The distance to the site's neighbours, change in volume per atom and density of states near the Fermi level given below for 9 point defects in crystals that contain ruthenium come from calculations with r2SCAN in the unnamed plane-wave code.

```
crystal	crystal structure	defect	mean distance to neighbours (Å)	change in volume (%)	DOS within 0.4 eV of the Fermi level (states/eV per atom)
VRu	CsCl type	Nb-doped, cell of 32 atoms	2.70	1.261	1.42
NbRu3	Cu3Au type	4.17% Co	2.70	-0.708	1.05
ScRu	CsCl type	25% Zr	2.78	1.334	0.62
Al4RhRu3	Im-3m	Cu-doped, cell of 32 atoms	2.61	-0.167	0.60
Al12CuRu	Amm2	Ga-doped, cell of 56 atoms	2.83	0.049	0.39
Al3Rh2Ru	P4/mmm	Zn-doped, cell of 24 atoms	2.59	0.005	0.32
SrRuO3	Imma	N-doped, cell of 30 atoms	1.78	0.011	0.29
RuWO4	P-42_1m	P-doped, cell of 24 atoms	2.13	4.562	0.21
CaRuPb2O6	R-3	In-doped, cell of 30 atoms	2.24	-1.250	0.16
```

Sorting the crystals by distance to the site's neighbours gives no clear ordering of the change in volume per atom. P-doped RuWO4 stands out with the largest change in volume per atom, 4.562 %, whereas the smallest value, -1.250 %, is found for In-doped CaRuPb2O6.